VASP 6.6.1 calculations with PBEsol provided the maximum zone-centre phonon frequency without LO shift and effective electron mass of the 18 crystals that contain thallium in the table. Values of the mean atomic mass were not calculated but follow from the composition stated in the formula.

```json
[
  {"crystal": "NbTlO4", "structure": "P2/c", "max. phonon at Γ, no LO shift (cm⁻¹)": 758.14, "mean atomic mass (u)": 60.21, "electron mass (mₑ)": 0.88},
  {"crystal": "NaTlO2", "structure": "R-3m", "max. phonon at Γ, no LO shift (cm⁻¹)": 421.31, "mean atomic mass (u)": 64.84, "electron mass (mₑ)": 0.23},
  {"crystal": "ZnTlF3", "structure": "cubic perovskite", "max. phonon at Γ, no LO shift (cm⁻¹)": 369.28, "mean atomic mass (u)": 65.35, "electron mass (mₑ)": 0.52},
  {"crystal": "K2TlBiCl6", "structure": "Fm-3m", "max. phonon at Γ, no LO shift (cm⁻¹)": 269.07, "mean atomic mass (u)": 70.43, "electron mass (mₑ)": 0.27},
  {"crystal": "Tl2SnCl6", "structure": "Fm-3m", "max. phonon at Γ, no LO shift (cm⁻¹)": 305.92, "mean atomic mass (u)": 82.24, "electron mass (mₑ)": 0.42},
  {"crystal": "GaTlS2", "structure": "I4/mcm", "max. phonon at Γ, no LO shift (cm⁻¹)": 369.57, "mean atomic mass (u)": 84.56, "electron mass (mₑ)": 0.31},
  {"crystal": "ScTlSe2", "structure": "R-3m", "max. phonon at Γ, no LO shift (cm⁻¹)": 264.41, "mean atomic mass (u)": 101.82, "electron mass (mₑ)": 0.74},
  {"crystal": "TaTl3O4", "structure": "I-43m", "max. phonon at Γ, no LO shift (cm⁻¹)": 797.92, "mean atomic mass (u)": 107.26, "electron mass (mₑ)": 0.44},
  {"crystal": "Tl2SnBr6", "structure": "Fm-3m", "max. phonon at Γ, no LO shift (cm⁻¹)": 214.28, "mean atomic mass (u)": 111.88, "electron mass (mₑ)": 0.24},
  {"crystal": "Tl3AsS3", "structure": "R3m", "max. phonon at Γ, no LO shift (cm⁻¹)": 342.88, "mean atomic mass (u)": 112.03, "electron mass (mₑ)": 0.31},
  {"crystal": "Tl4SnS4", "structure": "P-43m", "max. phonon at Γ, no LO shift (cm⁻¹)": 322.27, "mean atomic mass (u)": 118.27, "electron mass (mₑ)": 0.37},
  {"crystal": "TlCl", "structure": "CsCl type", "max. phonon at Γ, no LO shift (cm⁻¹)": 52.54, "mean atomic mass (u)": 119.91, "electron mass (mₑ)": 0.21},
  {"crystal": "TlCl", "structure": "rock salt", "max. phonon at Γ, no LO shift (cm⁻¹)": 76.91, "mean atomic mass (u)": 119.91, "electron mass (mₑ)": 0.32},
  {"crystal": "NaTlI2", "structure": "P4/mmm", "max. phonon at Γ, no LO shift (cm⁻¹)": 106.99, "mean atomic mass (u)": 120.29, "electron mass (mₑ)": 0.43},
  {"crystal": "MgZrTlIr", "structure": "F-43m", "max. phonon at Γ, no LO shift (cm⁻¹)": 281.48, "mean atomic mass (u)": 128.03, "electron mass (mₑ)": 1.07},
  {"crystal": "RbTl2BiI6", "structure": "Fm-3m", "max. phonon at Γ, no LO shift (cm⁻¹)": 134.01, "mean atomic mass (u)": 146.46, "electron mass (mₑ)": 0.59},
  {"crystal": "Tl2IBr", "structure": "P4/mmm", "max. phonon at Γ, no LO shift (cm⁻¹)": 66.76, "mean atomic mass (u)": 153.89, "electron mass (mₑ)": 0.31},
  {"crystal": "TlI", "structure": "CsCl type", "max. phonon at Γ, no LO shift (cm⁻¹)": 32.58, "mean atomic mass (u)": 165.64, "electron mass (mₑ)": 0.28}
]
```

Crystals with a higher mean atomic mass generally have a lower maximum zone-centre phonon frequency without LO shift. Contrary to this tendency, the maximum zone-centre phonon frequency without LO shift of TaTl3O4 (797.92 cm⁻¹) is higher than that of ZnTlF3 (369.28 cm⁻¹), even though the mean atomic mass of TaTl3O4 (107.26 u) is higher than that of ZnTlF3 (65.35 u). The highest and lowest values of the maximum zone-centre phonon frequency without LO shift are those of TaTl3O4 (797.92 cm⁻¹) and TlI (32.58 cm⁻¹). For the 3 crystals that contain oxygen, the maximum zone-centre phonon frequency without LO shift averages 659.12 cm⁻¹. The remaining crystals average 213.93 cm⁻¹.